The table lists volume per atom and density for 9 crystals that contain phosphorus, calculated with PBE in the unnamed code. The mean atomic mass is not a calculated result. It follows from the formula.

| crystal | mean atomic mass (u) | volume per atom (Å³) | density (g/cm³) |
|---|---|---|---|
| KP3 (R-3m) | 33 | 34.2 | 1.6 |
| SbP3 (P31m) | 54 | 43.8 | 2.0 |
| PC2 (C2/m) | 18 | 12.7 | 2.4 |
| Al5P2 (P-3m1) | 28 | 19.3 | 2.4 |
| Be2SbP3 (Cmmm) | 39 | 16.3 | 3.9 |
| In4P (Pm-3m) | 98 | 33.9 | 4.8 |
| NbP (wurtzite) | 62 | 19.7 | 5.2 |
| TaPTe (P4/mmm) | 113 | 22.9 | 8.2 |
| BiP (CsCl type) | 120 | 23.2 | 8.6 |

BiP has the highest density in the table, 8.6 g/cm³, and KP3 the lowest, 1.6 g/cm³. The mean atomic mass and the density tend to increase together across the table. KP3 and PC2 go against this: KP3 has the higher mean atomic mass (33 u against 18 u), yet its density is lower, 1.6 g/cm³ against 2.4 g/cm³. The lower density of KP3 comes from the room its atoms take up. Its volume per atom is 34.2 Å³, compared with 12.7 Å³ for PC2, and this more than offsets the heavier atoms.

PBE tends to overestimate volumes slightly. The densities are therefore usually slightly below the measured ones.